## Computed electron affinity, minimum direct gap and ionisation energy in films with (010) faces

Calculations with HSE06+D3(BJ) in VASP give the electron affinity, minimum direct gap and ionisation energy of the 9 films with (010) faces listed here. All structures used here had previously been relaxed with PBEsol.

| crystal | crystal structure | film | electron affinity (eV) | minimum direct gap (eV) | ionisation energy (eV) |
|---|---|---|---|---|---|
| SrCaH4(010) | Pmc2_1 | 13.9 Å | 1.00 | 3.500 | 4.50 |
| GeSnN2(010) | Ima2 | 11.5 Å | 3.56 | 1.687 | 4.79 |
| MgSnO2(010) | P2_1/m | 5.3 Å | 2.76 | 2.324 | 5.04 |
| In3Sb2P(010) | Imm2 | 6.7 Å | 4.28 | 1.353 | 5.17 |
| LaCO(010) | C2/m | 7.9 Å | 1.17 | 4.392 | 5.39 |
| CdHg2Te3(010) | Imm2 | 13.8 Å | 4.20 | 1.256 | 5.45 |
| AlB3As2P2(010) | Cm | 6.8 Å | 4.56 | 1.403 | 5.60 |
| Mg4TeSe3(010) | Cm | 4.3 Å | 2.94 | 3.884 | 6.79 |
| AlH3(010) | Pnnm | 11.0 Å | 2.98 | 4.060 | 6.96 |

Of the crystals in the table, LaCO(010) has the largest minimum direct gap at 4.392 eV, and CdHg2Te3(010) has the smallest, at 1.256 eV. Crystals with a larger minimum direct gap tend to have a smaller electron affinity. One counterexample is AlB3As2P2(010), whose minimum direct gap of 1.403 eV is larger than that of CdHg2Te3(010) (1.256 eV), although its electron affinity, 4.56 eV, is larger than the 4.20 eV of CdHg2Te3(010).